## Computed volume per atom, electronic permittivity and static permittivity for crystals of space group Immm

The table lists the calculated volume per atom, electronic permittivity and static permittivity of 6 crystals of space group Immm. All values were obtained with PBEsol in the unnamed plane-wave code.

| crystal | volume per atom (Å³) | electronic relative permittivity | static relative permittivity |
|---|---|---|---|
| Hf3SiO8 | 11.3 | 4.7 | 37.6 |
| Zr3SnO8 | 12.6 | 5.0 | 31.1 |
| BaSr3O8 | 14.3 | 3.5 | 17.0 |
| Sr2CaF6 | 15.0 | 2.3 | 7.9 |
| NaC | 17.5 | 2.7 | 5.8 |
| Na4AgBr2Cl3 | 23.1 | 3.2 | 8.8 |

The largest volume per atom in the table is found for Na4AgBr2Cl3, at 23.1 Å³, and the smallest for Hf3SiO8, at 11.3 Å³. The volumes per atom and static permittivities in the table are broadly anticorrelated: crystals with a larger volume per atom mostly show a lower static permittivity. Counter to this tendency, the static permittivity of Na4AgBr2Cl3 (8.8) is higher than that of Sr2CaF6 (7.9), even though the volume per atom of Na4AgBr2Cl3 is larger (23.1 Å³ vs 15.0 Å³). The 3 crystals that contain oxygen have a mean volume per atom of 12.7 Å³, whereas the mean for the remaining crystals is 18.5 Å³.